What follows is a table of 11 point defects in crystals that contain beryllium together with their distance to the site's neighbours, change in volume per atom, maximum gap near the Fermi level and maximum atomic spin moment, each value calculated with r2SCAN in VASP 6.6.1.

```
crystal     crystal structure                      defect  mean distance to neighbours (Å)  change in volume (%)  max. gap near the Fermi level (eV)  max. spin moment of an atom (μB)
BeAg2SnS4                 I-4   V-doped, cell of 32 atoms                            2.239                  -2.0                                0.49                              1.14
NaBeAs               P6_3/mmc   B-doped, cell of 24 atoms                            2.112                  -1.4                                0.56                              0.26
Be2GaCuSe4              I-42m  Co-doped, cell of 32 atoms                            2.381                   0.0                                0.74                              1.85
BeCd3S4                 P-43m  Sb-doped, cell of 32 atoms                            2.433                   2.4                                1.11                              0.24
BeTe              zinc blende  Sn-doped, cell of 54 atoms                            2.512                   0.1                                1.27                              0.50
BeCd3SeS3                 R3m  As-doped, cell of 32 atoms                            2.260                   0.0                                1.36                              0.25
BeTeO4                    I-4  Au-doped, cell of 30 atoms                            2.113                   7.8                                1.57                              0.52
BeS               zinc blende  Bi-doped, cell of 54 atoms                            2.391                   2.2                                1.77                              0.31
BeO                  wurtzite                     2.78% P                            1.973                   3.2                                5.00                              0.34
BeF2                   P3_121   O-doped, cell of 27 atoms                            1.607                   0.6                                5.57                              0.75
CsBe2BO3F2                R32  Cl-doped, cell of 36 atoms                            1.789                   3.2                                5.95                              0.32
```

Looking at the change in volume per atom column, Au-doped BeTeO4 stands at the top with 7.8 %, whereas V-doped BeAg2SnS4, at -2.0 %, has the smallest change in volume per atom of the table. The two properties tend to move together: where the change in volume per atom is larger, the maximum gap near the Fermi level is usually larger too.

Not every pair fits the tendency. The change in volume per atom of Au-doped BeTeO4 (7.8 %) is larger than that of O-doped BeF2 (0.6 %), but the maximum gap near the Fermi level of Au-doped BeTeO4, 1.57 eV, is smaller than the 5.57 eV found for O-doped BeF2. A mean change in volume per atom of 4.7 % is found for the 3 crystals that contain oxygen, and one of 0.2 % for the remaining crystals.